Using UPET, the elastic constant C44, elastic constant C33, elastic constant C13 and Poisson's ratio were calculated at the PET-OMAD-S level for 11 crystals that contain scandium, and the values are summarised in the following table.

```json
[
  {"crystal": "ScAuO2", "structure": "R-3m", "C44 (GPa)": 14.42, "C33 (GPa)": 374, "C13 (GPa)": 115.4, "Poisson's ratio": 0.3809},
  {"crystal": "ScCdGe", "structure": "P6_3mc", "C44 (GPa)": 47.62, "C33 (GPa)": 111, "C13 (GPa)": 51.3, "Poisson's ratio": 0.3720},
  {"crystal": "Sc2CdSe4", "structure": "I-4", "C44 (GPa)": 10.50, "C33 (GPa)": 30, "C13 (GPa)": 19.5, "Poisson's ratio": 0.3436},
  {"crystal": "Lu2ScIn9", "structure": "P-3m1", "C44 (GPa)": 21.28, "C33 (GPa)": 99, "C13 (GPa)": 43.2, "Poisson's ratio": 0.3360},
  {"crystal": "ScGa3In2N6", "structure": "P3m1", "C44 (GPa)": 54.79, "C33 (GPa)": 276, "C13 (GPa)": 96.2, "Poisson's ratio": 0.3121},
  {"crystal": "ScBO3", "structure": "R-3c", "C44 (GPa)": 72.39, "C33 (GPa)": 197, "C13 (GPa)": 110.2, "Poisson's ratio": 0.2993},
  {"crystal": "Sc2GaIn2N5", "structure": "R-3m", "C44 (GPa)": 77.73, "C33 (GPa)": 360, "C13 (GPa)": 94.8, "Poisson's ratio": 0.2968},
  {"crystal": "Sc2Ge", "structure": "P6_3/mmc", "C44 (GPa)": 51.87, "C33 (GPa)": 164, "C13 (GPa)": 31.5, "Poisson's ratio": 0.2695},
  {"crystal": "NaScSe2", "structure": "R-3m", "C44 (GPa)": 25.58, "C33 (GPa)": 70, "C13 (GPa)": 25.5, "Poisson's ratio": 0.2456},
  {"crystal": "YSc2GaN4", "structure": "I4/mmm", "C44 (GPa)": 117.79, "C33 (GPa)": 388, "C13 (GPa)": 123.9, "Poisson's ratio": 0.2370},
  {"crystal": "Sc4InN5", "structure": "I4/m", "C44 (GPa)": 143.41, "C33 (GPa)": 362, "C13 (GPa)": 113.4, "Poisson's ratio": 0.2217}
]
```

In general, the elastic constant C44 tends to be lower where the Poisson's ratio is higher. ScGa3In2N6 and NaScSe2 depart from this pattern: with 0.3121 against 0.2456, ScGa3In2N6 has the higher Poisson's ratio, yet its elastic constant C44 of 54.79 GPa is higher than the 25.58 GPa found for NaScSe2. At 0.3809, the Poisson's ratio of ScAuO2 is the highest in the set. The lowest value, 0.2217, belongs to Sc4InN5. Of the crystals in the table, 4 contain nitrogen. Their mean Poisson's ratio is 0.2669, whereas the remaining crystals average 0.3210. These calculations cannot establish whether every crystal considered here can actually be synthesised. Some are known only as hypothetical structures.